**Crystals that contain selenium: volume per atom and minimum direct gap**

This table covers volume per atom and minimum direct gap for 14 crystals that contain selenium. The numbers come from calculations. They were run in VASP with r2SCAN+D3(BJ).

```
crystal        structure  volume per atom (Å³)  minimum direct gap (eV)
In2TeSe            P-6m2                32.813                      0.4
In8Te3Se3S2           Pm                31.161                      0.7
InSe            P6_3/mmc                29.677                      0.9
Se2C                Pbcn                29.645                      2.4
Se2C                Pnma                29.170                      2.5
SnSe2          CdI2 type                26.287                      1.5
ZrSe2               R-3m                26.220                      1.4
Ga3InSe4              Cm                25.752                      1.2
AlGa2Tl3Se3S3         Cm                25.637                      0.6
Hf2Se3S             P3m1                24.349                      1.6
GaInSeS2          Cmc2_1                23.304                      2.1
SiSnSe3S            P3m1                23.044                      1.3
MoTeSe            P6_3mc                22.756                      1.3
Mo4TeSe7              Cm                21.097                      1.2
```

The top value of the volume per atom belongs to In2TeSe: 32.813 Å³. The bottom value belongs to Mo4TeSe7: 21.097 Å³. Sort the crystals by volume per atom. The minimum direct gap then shows no clear order.